# Calculated minimum direct gap and surface energy of films that contain silicon

We calculated the minimum direct gap and surface energy of 10 films that contain silicon with PBEsol, using VASP 6.6.1, and collected the results in the table below.

```
crystal         crystal structure    film  minimum direct gap (eV)  surface energy (J/m²)
Zn2SiO4(010)                 Pbam   4.7 Å                      1.7                    1.1
Si3GeC2(100)                   C2  14.9 Å                      0.2                    1.5
SiO2(100)                  rutile  12.6 Å                      4.7                    1.3
SnSiO4(100)                Pmn2_1   5.9 Å                      1.4                    1.0
AlSiP3(001)                  Pnma  12.1 Å                      0.6                    0.8
Al2Si2O7(001)                C2/c   8.8 Å                      4.8                    1.5
SiN2(110)                    Pa-3   6.3 Å                      0.6                    4.6
ZnSiN2(11-20)                P3m1   7.6 Å                      1.1                    1.2
SiGeO4(001)               P-42_1m   5.6 Å                      3.2                    1.2
Sc2TiSiO7(010)                 Cm   4.3 Å                      3.3                    1.4
```

Sorting by minimum direct gap leaves the surface energy scattered without a visible pattern. Of all entries, SiN2(110) has the highest surface energy (4.6 J/m²) and AlSiP3(001) the lowest surface energy (0.8 J/m²).